A computational survey of transverse speed of sound and bulk modulus in crystals of space group Cm

We report the transverse speed of sound and bulk modulus of 16 crystals of space group Cm. All values were obtained from PET-MAD-S 1.6+D3(BJ) calculations performed with UPET 0.3.1.

```
crystal       transverse speed of sound (km/s)  bulk modulus (GPa)
ZnCu2SiSeS3                               2.68                  82
Ga3In3Sb2P4                               2.56                  63
HfTi2Si3C6                                4.15                 188
GaIn4Sb4P                                 2.06                  49
AlGa2B3P6                                 4.83                 109
Al2Ga2InSb5                               2.25                  50
Al2GaB3P6                                 5.06                 103
CaCu2SiSeS3                               2.09                  65
AlGaSe3                                   2.32                  59
AlIn2AsP2                                 2.73                  68
Sc3AlIn2N6                                4.80                 208
AlGa2In3P6                                2.98                  73
Al2Ga3InSb6                               2.24                  50
Ga3In3Sb2As4                              2.30                  56
ZnCd2Te3                                  1.66                  43
In6SbAsP4                                 2.28                  61
```

- Among the crystals considered, Sc3AlIn2N6 has the highest bulk modulus (208 GPa), while ZnCd2Te3 has the lowest (43 GPa).
- With some exceptions, the crystals with a higher bulk modulus also show a higher transverse speed of sound.
- A counterexample is given by CaCu2SiSeS3 and Ga3In3Sb2As4. With a bulk modulus of 65 GPa, CaCu2SiSeS3 exceeds Ga3In3Sb2As4 (56 GPa) in this respect, but its transverse speed of sound, 2.09 km/s, is lower than the 2.30 km/s found for Ga3In3Sb2As4.
- The 6 crystals that contain antimony have a mean bulk modulus of 55 GPa, compared with 100 GPa for the remaining entries.